# Formation energy, volume per atom and density of crystals of space group P6_222

9 crystals of space group P6_222 were calculated with MACE-MPA-0 in MACE. The table gives their formation energy, volume per atom and density.

```
crystal,formation energy (eV/atom),volume per atom (Å³),density (g/cm³)
VAs2,-0.079,15.1,7.4
NbSi2,-0.567,14.7,5.6
TaSi2,-0.486,14.5,9.1
VSi2,-0.486,12.6,4.7
TiO2,-3.173,20.2,2.2
Mg2Pt,-0.679,19.1,7.0
WPb2,1.097,22.2,14.9
CO2,-0.717,8.6,2.8
GeO2,-1.737,16.8,3.5
```

The volume per atom ranges from 8.6 Å³ for CO2 to 22.2 Å³ for WPb2. Knowing the density of an entry says little about its volume per atom in this table. The density is set by the mean atomic mass and the volume per atom: mass divided by volume, with a factor of 1.6605 to go from u per Å³ to g/cm³. VSi2 12.6 Å³, NbSi2 14.7 Å³, TaSi2 14.5 Å³. The volume per atom does not change in one direction down the group.